## Volume per atom and maximum zone-centre phonon frequency without LO shift for crystals of space group P3m1: calculated values

We computed volume per atom and maximum zone-centre phonon frequency without LO shift with PET-MAD-S 1.6 in UPET for 10 crystals of space group P3m1, and the table gives the results.

```
crystal    volume per atom (Å³)  max. phonon at Γ, no LO shift (cm⁻¹)
BaSrCdAs2                 30.64                                 160.4
CaPb2SbP                  31.15                                 240.5
Zn8Se3S5                  20.75                                 335.7
Zn2HgS3                   21.60                                 338.1
Al3CuPt                   15.39                                 377.6
Ti3Ta5C4                  13.39                                 653.5
VW2CN2                     9.81                                 655.8
ScGaIn2N4                 14.25                                 667.4
HfSiSnC                   18.88                                 842.7
AlIn2B5N8                  8.63                                1220.6
```

As a rule, crystals with a higher maximum zone-centre phonon frequency without LO shift here have a smaller volume per atom, though not every pair follows it. The tendency does not hold for HfSiSnC compared with Ti3Ta5C4. Although the maximum zone-centre phonon frequency without LO shift of HfSiSnC is higher, at 842.7 cm⁻¹ against 653.5 cm⁻¹, its volume per atom of 18.88 Å³ is larger than the 13.39 Å³ of Ti3Ta5C4. Among the crystals that contain nitrogen, 3 in number, the mean maximum zone-centre phonon frequency without LO shift is 847.9 cm⁻¹. For the other crystals it is 421.2 cm⁻¹. Looking at the maximum zone-centre phonon frequency without LO shift, AlIn2B5N8 sits at the top with 1220.6 cm⁻¹, while BaSrCdAs2 is at the bottom with 160.4 cm⁻¹.